Computed values of densities of states near the Fermi level for crystals that contain carbon

This table records the densities of states near the Fermi level calculated for 10 crystals that contain carbon. VASP 6.6.1 was used with LAK throughout. Before these calculations, all structures had been relaxed with r2SCAN+rVV10. The mean atomic mass was taken from the formula and was not calculated.

```
crystal     structure  DOS within 0.2 eV of the Fermi level (states/eV per atom)  mean atomic mass (u)
HfSnPbC           R3m                                                      0.236                 129.1
Hf2CS2         I4/mmm                                                      0.058                  86.6
SiSn2C            R3m                                                      0.401                  69.4
Sn2CS2         I4/mmm                                                      0.254                  62.7
TaSiC2           Pmm2                                                      0.276                  58.3
Se2C        CdI2 type                                                      0.568                  56.7
SiGe2C            R3m                                                      0.301                  46.3
Si4Ge2SnC3       Imm2                                                      0.135                  41.2
ZrSi4Ge2C3       Imm2                                                      0.225                  38.5
Si3GeC4          Pmm2                                                      0.150                  25.6
```

Within this table, no clear connection was found between the density of states near the Fermi level of a crystal and its mean atomic mass.